**Computed electron affinity, band gap and ionisation energy for a set of films that contain indium**

This memo collects calculated electron affinity, band gap and ionisation energy for 13 films that contain indium. The calculations were run with HSE06@PBE in GPAW 26.7.0. Structural relaxation was done in advance with PBEsol, and these calculations start from the relaxed structures.

| crystal | crystal structure | film | electron affinity (eV) | band gap (eV) | ionisation energy (eV) |
|---|---|---|---|---|---|
| InSb(110) | – | 9 Å, Sb at the surface | 3.6 | 1.22 | 4.77 |
| AlGaIn2P4(010) | Cm | 10.0 Å | 3.7 | 2.08 | 5.78 |
| InP(110) | zinc blende | 12.5 Å | 3.8 | 1.78 | 5.58 |
| AlGaInP3(010) | Cm | 7.9 Å | 3.8 | 2.08 | 5.92 |
| InAlN2(11-20) | R3m | 8.2 Å | 4.1 | 1.88 | 5.97 |
| AlIn3P4(11-20) | P3m1 | 6.1 Å | 4.1 | 1.87 | 5.97 |
| AlGa3In2N6(10-10) | P31m | 4.9 Å | 4.1 | 1.85 | 5.97 |
| Ta3In3Te4O8(001) | – | 8 Å, Te at the surface | 4.3 | 0.71 | 4.99 |
| AlGa2InS6(010) | Cm | 7.4 Å | 4.3 | 1.75 | 6.09 |
| In2CdSe4(101) | I-42m | 10.4 Å | 4.5 | 1.80 | 6.27 |
| GaInP2(110) | I-42d | 6.0 Å | 4.5 | 1.17 | 5.71 |
| AlInO3(11-20) | R3m | 8.1 Å | 4.6 | 3.18 | 7.79 |
| In2O3(0001) | R-3c | 12.1 Å | 4.8 | 2.71 | 7.53 |

In most cases, a higher ionisation energy goes together with a larger band gap. Comparing AlGa2InS6(010) with AlGaIn2P4(010) shows an exception. The ionisation energy of AlGa2InS6(010) is higher (6.09 eV against 5.78 eV), while its band gap is smaller (1.75 eV against 2.08 eV). In2CdSe4(101) and AlGaInP3(010) likewise go against the tendency. With an ionisation energy of 6.27 eV, In2CdSe4(101) is above AlGaInP3(010) at 5.92 eV. Even so, the band gap of In2CdSe4(101) is smaller: 1.80 eV against 2.08 eV. At the upper end of the band gap values is AlInO3(11-20), with 3.18 eV. At the lower end is Ta3In3Te4O8(001), with 0.71 eV.